Calculated maximum gap near the Fermi level, change in volume per atom and distance to the site's neighbours for point defects in crystals that contain indium

The table below lists the maximum gap near the Fermi level, change in volume per atom and distance to the site's neighbours of 7 point defects in crystals that contain indium, all calculated with r2SCAN+rVV10 in the unnamed plane-wave code.

```
crystal     crystal structure                      defect  max. gap near the Fermi level (eV)  change in volume (%)  mean distance to neighbours (Å)
In2Ge2O7                Fd-3m  Ga-doped, cell of 44 atoms                                1.96                  0.67                            1.956
Ga3InN4                P6_3mc  Ge-doped, cell of 32 atoms                                1.34                  0.80                            1.907
InAs                 wurtzite  Mg-doped, cell of 48 atoms                                0.29                 -0.32                            2.588
InCuO2                   R-3m  Se-doped, cell of 28 atoms                                0.71                  4.77                            2.102
ScAl2In3N6               P31m  Sn-doped, cell of 36 atoms                                1.60                  0.48                            2.072
AlIn3N4                 P-43m  Cd-doped, cell of 32 atoms                                0.53                  2.77                            2.236
TaInO4                   P2/c  Ge-doped, cell of 24 atoms                                2.48                 -1.42                            2.082
```

Of all the crystals listed, Ge-doped TaInO4 has the largest maximum gap near the Fermi level (2.48 eV) and Mg-doped InAs the smallest (0.29 eV). On the whole, crystals with a larger maximum gap near the Fermi level tend to have a smaller distance to the site's neighbours, although the trend is not without exceptions. A counterexample is Ge-doped TaInO4, whose maximum gap near the Fermi level (2.48 eV) is larger than that of Ge-doped Ga3InN4 (1.34 eV) but whose distance to the site's neighbours (2.082 Å) is larger than the value for Ge-doped Ga3InN4 (1.907 Å).